### Point defects in crystals that contain cobalt: maximum shift of a host atom and density of states near the Fermi level

Calculations with PBEsol in VASP 6.6.1 give the maximum shift of a host atom and density of states near the Fermi level shown here. The set holds 11 point defects in crystals that contain cobalt.

```
crystal    crystal structure                                                      defect  max. shift of a host atom (Å)  DOS within 0.4 eV of the Fermi level (states/eV per atom)
NbAlCo2               P4/mmm                         Co-on-Nb antisite, cell of 32 atoms                          0.192                                                       0.75
Co3NiSi8                Cmmm           Ni-on-Co antisite (site 2 of 2), cell of 24 atoms                          0.025                                                       0.22
CoNi3                 I4/mmm                  Ni vacancy (site 2 of 2), cell of 31 atoms                          0.030                                                       1.35
Al4Co3Ru              P4/mmm          Co-on-Al antisite (14-fold site), cell of 32 atoms                          0.044                                                       0.61
Co3NiSi4                  R3  Si vacancy (next to 6 Co, 1 Ni and 6 Si), cell of 31 atoms                          0.120                                                       0.36
TiCoSi                 P-62m        Si vacancy (next to 6 Co and 3 Ti), cell of 26 atoms                          0.508                                                       0.79
ScInCo6N2             P4/mmm                                 N vacancy, cell of 39 atoms                          0.061                                                       0.80
HfCoNiSi2              I-4m2                         Ni-on-Si antisite, cell of 25 atoms                          0.043                                                       0.68
CoCuAg2                   Cm  Cu vacancy (next to 5 Ag, 2 Co and 5 Cu), cell of 23 atoms                          0.174                                                       0.95
CoNi2Si6              I4/mmm                                Co vacancy, cell of 35 atoms                          0.085                                                       0.26
CaCo2As2              I4/mmm                         As-on-Co antisite, cell of 25 atoms                          0.595                                                       0.65
```

Density of states near the Fermi level and maximum shift of a host atom do not follow each other in any clear way in this set.